# Calculated elastic constant C33 and formation energy of crystals of three elements

The following table contains the elastic constant C33 and formation energy of 9 crystals of three elements. All values are calculated, using PBEsol in the unnamed plane-wave code.

```
crystal   structure  C33 (GPa)  formation energy (eV/atom)
Cu3PS4        I-42m      123.5                     −0.3292
Zn6Se5S        P3m1      128.1                     −0.6851
RePbF6         R-3m      132.0                     −2.1208
LuScO3         R-3c      156.2                     −3.3638
MoSiSn       P3_212      339.1                     −0.0795
Al3InO6          R3      355.3                     −2.6808
TiAlW2       P4/mmm      370.4                      0.0457
TaNbGe       I4/mmm      374.7                     −0.3632
Hf2Ta3C5       R-3m      559.0                     −0.8487
```

The highest formation energy in the table belongs to TiAlW2, at 0.0457 eV/atom. The lowest belongs to LuScO3, at −3.3638 eV/atom. For these crystals, knowing the elastic constant C33 gives little indication of the formation energy.